# Point defects in crystals that contain ruthenium compared by distance to the site's neighbours and change in volume per atom

The values in the following table, the distance to the site's neighbours and change in volume per atom of 6 point defects in crystals that contain ruthenium, were obtained from GFN1-xTB calculations in tblite 0.8.0.

```
crystal  crystal structure                     defect  mean distance to neighbours (Å)  change in volume (%)
TiRu3O8               Cmmm  N-doped, cell of 24 atoms                             1.87                 0.356
RuO2                  Pa-3  H-doped, cell of 24 atoms                             2.05                -0.019
IrRu3O8                R-3  F-doped, cell of 24 atoms                             2.15                 1.223
Ru2O3                 C2/c                    4.17% F                             2.29                 1.516
Ru                     hcp                    2.78% V                             2.67                -1.642
RhRu9                P-6m2                   2.78% Pd                             2.74                 0.407
```

The largest distance to the site's neighbours belongs to RhRu9 with 2.78% Pd (2.74 Å) and the smallest to N-doped TiRu3O8 (1.87 Å). For these crystals, there is no evident connection between the change in volume per atom and the distance to the site's neighbours.